**Calculated density of states near the Fermi level, degree of spin polarisation near the Fermi level and net spin moment per atom for crystals of three elements**

For 9 crystals of three elements, the density of states near the Fermi level, degree of spin polarisation near the Fermi level and net spin moment per atom given below were calculated with BEEF-vdW using VASP 6.6.1. The geometries come from an earlier relaxation with PBEsol.

<table>
<tr><th>crystal</th><th>structure</th><th>DOS within 0.2 eV of the Fermi level (states/eV per atom)</th><th>degree of spin polarisation (%)</th><th>net moment per atom (μB)</th></tr>
<tr><td>MnRu3Ge4</td><td>R3</td><td>0.7</td><td>4.00</td><td>0.3</td></tr>
<tr><td>Fe6SiSn</td><td>R-3m</td><td>0.8</td><td>18.03</td><td>1.4</td></tr>
<tr><td>Fe6SiPb</td><td>R-3m</td><td>0.8</td><td>20.86</td><td>1.4</td></tr>
<tr><td>MnAlPt</td><td>P6_3/mmc</td><td>0.6</td><td>36.28</td><td>1.1</td></tr>
<tr><td>GaFe3Co4</td><td>P4/mmm</td><td>0.5</td><td>36.93</td><td>1.8</td></tr>
<tr><td>InFe6Si</td><td>R-3m</td><td>0.8</td><td>37.26</td><td>1.4</td></tr>
<tr><td>NdAl2Ni</td><td>Cmcm</td><td>1.1</td><td>48.79</td><td>0.9</td></tr>
<tr><td>GaCo4Ni3</td><td>P4/mmm</td><td>1.2</td><td>66.67</td><td>1.0</td></tr>
<tr><td>MnAlCo2</td><td>Heusler</td><td>0.5</td><td>79.18</td><td>1.0</td></tr>
</table>

- The net spin moment per atom ranges from 0.3 μB for MnRu3Ge4 to 1.8 μB for GaFe3Co4.
- The net spin moment per atom and the density of states near the Fermi level vary here without a clear connection.
- Averaged over the 4 crystals that contain iron, the net spin moment per atom is 1.5 μB. For the remaining crystals the mean is 0.9 μB.